The table below lists the elastic constant C12, Poisson's ratio, Young's modulus and elastic constant C13 I have calculated so far for 10 crystals of space group P4/mmm, using PET-OMat-S in UPET.

```
crystal   C12 (GPa)  Poisson's ratio  Young's modulus (GPa)  C13 (GPa)
HfTa3C4      217.00           0.2348                 461.78      122.7
TaVP2        192.58           0.3453                 155.18       70.7
TiNb2Mo3     144.72           0.4370                  71.97      145.6
FeCoNi6      136.84           0.2727                 237.57      136.3
TaAlCu2      121.71           0.3135                 169.26      133.9
CrMoO6       100.27           0.2051                 203.61       10.5
MgZn2Ni       89.87           0.3304                  84.69       71.7
AgAu2Sn       83.17           0.4138                  45.89       80.9
Mn2Co2N       64.11           0.2927                 178.93      102.6
NaLaPI        41.93           0.2511                  58.73        9.4
```

TiNb2Mo3 comes out with the highest Poisson's ratio in the table, 0.4370, while the lowest Poisson's ratio, 0.2051, belongs to CrMoO6. Broadly, a crystal with a higher Poisson's ratio has a lower Young's modulus in these results. The trend fails for TaVP2 and NaLaPI. TaVP2 leads in Poisson's ratio, 0.3453 to 0.2511, and yet its Young's modulus of 155.18 GPa is higher than the 58.73 GPa of NaLaPI.